# Minimum direct gaps of crystals that contain gallium, calculated values

The following table gives the minimum direct gaps for 13 crystals that contain gallium. These values come from r2SCAN calculations carried out in GPAW. The crystal structures had been relaxed with PBEsol before these calculations. The column of mean atomic mass is determined by the formula, not by the calculations.

<table>
<tr><th>crystal</th><th>minimum direct gap (eV)</th><th>mean atomic mass (u)</th></tr>
<tr><td>GaInCu2Te4 (I-4)</td><td>0.641</td><td>103</td></tr>
<tr><td>AlGa5Sb6 (Pm)</td><td>0.652</td><td>92</td></tr>
<tr><td>Ga2AsP (F-43m)</td><td>1.468</td><td>61</td></tr>
<tr><td>Al2GaAs2P (P3m1)</td><td>1.913</td><td>51</td></tr>
<tr><td>AlGa2InP4 (Amm2)</td><td>1.746</td><td>51</td></tr>
<tr><td>NbGaC2 (P6_3mc)</td><td>1.235</td><td>47</td></tr>
<tr><td>Al2GaAsP2 (Cm)</td><td>1.932</td><td>43</td></tr>
<tr><td>AlGaIn2O6 (P-6m2)</td><td>2.811</td><td>42</td></tr>
<tr><td>AlGa2BP4 (Pm)</td><td>1.030</td><td>38</td></tr>
<tr><td>LiGaS2 (I-42d)</td><td>3.701</td><td>35</td></tr>
<tr><td>GaAlN2 (R-3m)</td><td>3.542</td><td>31</td></tr>
<tr><td>AlGaO3 (R32)</td><td>4.972</td><td>29</td></tr>
<tr><td>Sc2AlGaO6 (P-6m2)</td><td>3.987</td><td>28</td></tr>
</table>

The minimum direct gap is largest for AlGaO3 (4.972 eV) and smallest for GaInCu2Te4 (0.641 eV). A larger minimum direct gap is, in most cases, accompanied by a lower mean atomic mass. The trend does not hold for Al2GaAs2P and AlGa2BP4. Although the minimum direct gap of Al2GaAs2P is larger (1.913 eV compared with 1.030 eV), its mean atomic mass is higher, at 51 u against 38 u. Some of these crystals exist only on paper, and calculations of this kind cannot show whether all of them can be made.